For 6 crystals of space group Cmm2 that contain silicon, the band gaps given here come from PBE calculations run in GPAW 26.7.0. The geometries were relaxed with PBEsol prior to these calculations. Mean atomic masses are taken from the formulas, not from the calculations.

| crystal | mean atomic mass (u) | band gap (eV) |
|---|---|---|
| Zr2SiGeO8 | 34.3 | 2.4 |
| SiGe2SnO8 | 35.0 | 1.8 |
| Hf2SiGeO8 | 48.8 | 2.7 |
| W2SiGeO8 | 49.7 | 0.0 |
| SiGePb2O8 | 53.6 | 0.0 |
| TaWMo2Si8 | 65.1 | 0.0 |

Hf2SiGeO8 and W2SiGeO8 nearly match in mean atomic mass, at 48.8 u and 49.7 u, while their band gaps of 2.7 eV and 0.0 eV are well apart. A higher mean atomic mass generally goes with a smaller band gap across these crystals. The tendency does not hold for Hf2SiGeO8 and Zr2SiGeO8. With a higher mean atomic mass (48.8 u against 34.3 u), Hf2SiGeO8 still has a larger band gap (2.7 eV against 2.4 eV).